Table of longitudinal speed of sound, Debye temperature and minimum optical phonon frequency for crystals that contain niobium

The values of longitudinal speed of sound, Debye temperature and minimum optical phonon frequency in this table are calculated, not measured. They come from PET-OMat-S runs in UPET for 9 crystals that contain niobium.

<table>
<tr><th>crystal</th><th>longitudinal speed of sound (km/s)</th><th>elastic Debye temperature (K)</th><th>min. optical phonon at Γ (cm⁻¹)</th></tr>
<tr><td>TiNb3N4 (Pmm2)</td><td>8.22</td><td>684.9</td><td>178.84</td></tr>
<tr><td>NbAl6W (Cmmm)</td><td>6.56</td><td>515.9</td><td>96.32</td></tr>
<tr><td>TaNbN (P4/nmm)</td><td>5.47</td><td>369.2</td><td>87.87</td></tr>
<tr><td>Ca2NbFeO6 (Pmm2)</td><td>6.01</td><td>448.4</td><td>61.82</td></tr>
<tr><td>NbW5 (Cmmm)</td><td>5.02</td><td>344.3</td><td>61.61</td></tr>
<tr><td>Ta3Nb2 (I4/mmm)</td><td>3.95</td><td>161.2</td><td>54.93</td></tr>
<tr><td>TiNb3Co8 (P-4m2)</td><td>6.26</td><td>501.1</td><td>24.25</td></tr>
<tr><td>Ta2NbWO8 (C2/m)</td><td>5.91</td><td>431.0</td><td>-105.08</td></tr>
<tr><td>NbWSi2 (Immm)</td><td>5.50</td><td>368.2</td><td>-139.89</td></tr>
</table>

- A higher longitudinal speed of sound usually goes with a higher Debye temperature here. This is a tendency, not a strict rule.
- NbWSi2 and TaNbN do not fit the tendency. The longitudinal speed of sound is 5.50 km/s for NbWSi2 and 5.47 km/s for TaNbN. The Debye temperature is 368.2 K for NbWSi2 and 369.2 K for TaNbN, so the Debye temperature of NbWSi2 is lower.
- TiNb3N4 has the highest longitudinal speed of sound in the table, at 8.22 km/s. Ta3Nb2 has the lowest, at 3.95 km/s.
- Averaged over the 3 crystals that contain tantalum, the longitudinal speed of sound is 5.11 km/s. Averaged over all others, it is 6.26 km/s.

A negative phonon frequency in this table is to be read as an imaginary one. Where it occurs, this form of the structure is not stable.